Below are the formation energy, bulk modulus, density of states near the Fermi level and maximum zone-centre phonon frequency without LO shift for 7 crystals that contain palladium. All values are my own calculations, done with LDA in the unnamed plane-wave code.

\begin{tabular}{lrrrr}
\hline
crystal & formation energy (eV/atom) & bulk modulus (GPa) & DOS within 0.2 eV of the Fermi level (states/eV per atom) & max. phonon at Γ, no LO shift (cm⁻¹) \\
\hline
NiPdSi2 (P2\_1/m) & -0.6039 & 188.30 & 0.302 & 403 \\
ScPdSn (half-Heusler) & -0.8799 & 113.53 & 0.946 & 215 \\
PdPtSi2 (Pmc2\_1) & -0.6911 & 191.99 & 0.248 & 401 \\
YPdSn (half-Heusler) & -0.9193 & 99.99 & 1.204 & 173 \\
NiCuPdSb (Pmmm) & -0.1408 & 178.54 & 0.664 & 225 \\
InNiCuPd (Pmmm) & -0.2324 & 181.39 & 0.294 & 242 \\
CoNiPd2Ge4 (Pm) & -0.3973 & 165.60 & 0.314 & 289 \\
\hline
\end{tabular}

Sorting by bulk modulus roughly sorts by maximum zone-centre phonon frequency without LO shift too, since higher bulk moduli tend to come with higher maximum zone-centre phonon frequencies without LO shift. An exception is PdPtSi2: its bulk modulus is higher than that of NiPdSi2 (191.99 GPa against 188.30 GPa), yet its maximum zone-centre phonon frequency without LO shift is lower (401 cm⁻¹ against 403 cm⁻¹). Of all entries, NiPdSi2 comes out with the highest maximum zone-centre phonon frequency without LO shift (403 cm⁻¹). The lowest maximum zone-centre phonon frequency without LO shift is that of YPdSn, at 173 cm⁻¹.